Films that contain oxygen: calculated minimum direct gap and surface energy

Calculations with GPAW at the LDA level yielded the minimum direct gap and surface energy reported below for 8 films that contain oxygen.

```
crystal            crystal structure    film  minimum direct gap (eV)  surface energy (J/m²)
CdO(110)                 zinc blende  14.2 Å                     0.26                  0.964
BaSrCuBrO2(11-20)                R3m   6.1 Å                     1.32                  0.679
ZnO(100)                    P4_2/mnm   5.6 Å                     1.41                  0.735
In2O3(0001)                     R-3c   7.2 Å                     1.65                  1.341
SrO(110)                   rock salt   3.6 Å                     1.92                  1.091
ZnSnO3(001)                     C2/m   5.8 Å                     2.16                  0.906
CaZrO3(11-20)                   P3m1   5.3 Å                     3.64                  1.407
SiO2(110)                        I-4  18.5 Å                     3.90                  1.838
```

A larger minimum direct gap is mostly found in crystals whose surface energy is also higher. Not all pairs follow the trend. For CdO(110), the surface energy is higher than for ZnO(100) (0.964 J/m² against 0.735 J/m²), while the minimum direct gap of CdO(110) (0.26 eV) is smaller than that of ZnO(100) (1.41 eV). The minimum direct gap ranges from 0.26 eV for CdO(110) to 3.90 eV for SiO2(110).